### Calculated values of work function, density of states near the Fermi level and maximum atomic spin moment for films with (110) faces

The following table contains the calculated work function, density of states near the Fermi level and maximum atomic spin moment for 12 films with (110) faces. All values were obtained with RPBE in SIESTA. The geometries used here were taken from earlier relaxations with PBE.

| crystal | crystal structure | film | work function (eV) | DOS within 0.2 eV of the Fermi level (states/eV per atom) | max. spin moment of an atom (μB) |
|---|---|---|---|---|---|
| NiAu2Pd(110) | P4/mmm | 4.1 Å | 4.9 | 1.34 | 0.80 |
| VCo2Si(110) | Heusler | 8.0 Å | 4.3 | 0.74 | 0.93 |
| VPtSi(110) | half-Heusler | 8.2 Å | 4.2 | 0.70 | 2.23 |
| Ti2MnCo(110) | P4/mmm | 8.4 Å | 3.7 | 0.78 | 2.44 |
| ZrCrRu2(110) | P4/mmm | 8.9 Å | 3.6 | 1.26 | 2.87 |
| Fe2CoNi(110) | Pmmm | 8.2 Å | 4.4 | 1.16 | 2.92 |
| Fe4Ni3(110) | C2/m | 3.9 Å | 4.1 | 1.05 | 2.94 |
| FeNi(110) | P4mm | 7.1 Å | 3.9 | 1.07 | 3.10 |
| Cr3Se4(110) | C2/m | 3.5 Å | 4.8 | 0.49 | 3.81 |
| CrAu4(110) | I4/m | 13.9 Å | 4.4 | 0.39 | 3.85 |
| MnNi2Sn(110) | Heusler | 8.6 Å | 4.1 | 0.64 | 4.12 |
| MnZnPd2(110) | Pmmm | 9.0 Å | 4.2 | 0.37 | 4.32 |

Crystals with a larger maximum atomic spin moment generally had a lower density of states near the Fermi level, although the trend was not strict. For Fe2CoNi(110) and VCo2Si(110), the relation was reversed: Fe2CoNi(110) had the larger maximum atomic spin moment (2.92 μB, compared with 0.93 μB), yet its density of states near the Fermi level (1.16 states/eV per atom) was higher than that of VCo2Si(110) (0.74 states/eV per atom). The mean maximum atomic spin moment was 3.63 μB among the 3 crystals that contain manganese and 2.61 μB among those that did not.